### Calculated gap between filled and empty levels and maximum atomic spin moment of indium-doped crystals

We consider here 7 indium-doped crystals, whose gap between filled and empty levels and maximum atomic spin moment were computed with PBEsol in the unnamed code and are listed in the table that follows.

```
crystal,crystal structure,defect,gap between filled and empty levels (eV),max. spin moment of an atom (μB)
GeO2,P4_12_12,"In-doped, cell of 24 atoms",0.000,0.20
SiGe4SnN8,I-4,"In-doped, cell of 28 atoms",0.000,0.24
Zn4SeS3,P-43m,"In-doped, cell of 32 atoms",0.000,0.15
LiNbO3,R3c,"In-doped, cell of 40 atoms",0.146,0.37
CdSiSnO5,C2/c,"In-doped, cell of 32 atoms",0.200,0.23
La2Ti2O7,Cmc2_1,"In-doped, cell of 44 atoms",0.324,0.41
CaSO4,Cmcm,"In-doped, cell of 48 atoms",0.405,0.27
```

On the whole, crystals with a larger maximum atomic spin moment also have a larger gap between filled and empty levels, though the tendency is not without exceptions. Compare In-doped SiGe4SnN8 with In-doped CdSiSnO5. With 0.24 μB against 0.23 μB, In-doped SiGe4SnN8 has a larger maximum atomic spin moment, yet its gap between filled and empty levels of 0.000 eV is smaller than the 0.200 eV of In-doped CdSiSnO5.